# Worked example: substitution energy and density of states near the Fermi level for point defects in crystals that contain zirconium

We consider 8 point defects in crystals that contain zirconium. For each of them, substitution energy and density of states near the Fermi level were calculated with r2SCAN, using GPAW 26.7.0.

| crystal | crystal structure | defect | substitution energy (eV) | DOS within 0.4 eV of the Fermi level (states/eV per atom) |
|---|---|---|---|---|
| Zr6In2Co | P-62m | Sc-doped, cell of 27 atoms | -0.163 | 1.044 |
| ZrZn2 | cubic Laves | Nb-doped, cell of 24 atoms | 0.474 | 0.916 |
| Zr6FeTe2 | P-62m | Se-doped, cell of 27 atoms | -0.573 | 0.778 |
| ZrW2 | cubic Laves | V-doped, cell of 24 atoms | 0.102 | 0.498 |
| ZrHfTiN3 | P3m1 | V-doped, cell of 24 atoms | 1.756 | 0.388 |
| ZrTi2N3 | P-3m1 | Bi-doped, cell of 24 atoms | 8.276 | 0.367 |
| Zr5TiN6 | Pmmm | Nb-doped, cell of 24 atoms | 1.539 | 0.357 |
| Zr2Al4C5 | R-3m | Sc-doped, cell of 33 atoms | 0.615 | 0.158 |

For Bi-doped ZrTi2N3 the substitution energy is 8.276 eV, the highest value in the table. For Se-doped Zr6FeTe2 it is -0.573 eV, the lowest value. There is a general trend between the density of states near the Fermi level and the substitution energy. It is not strict, but a higher density of states near the Fermi level mostly means a lower substitution energy. An example against the trend is V-doped ZrHfTiN3 compared with Sc-doped Zr2Al4C5. With 0.388 states/eV per atom against 0.158 states/eV per atom, V-doped ZrHfTiN3 has the higher density of states near the Fermi level. Its substitution energy, however, is higher: 1.756 eV against 0.615 eV. Split the table into two groups. The 3 crystals that contain titanium have a mean substitution energy of 3.857 eV. The others have a mean of 0.091 eV.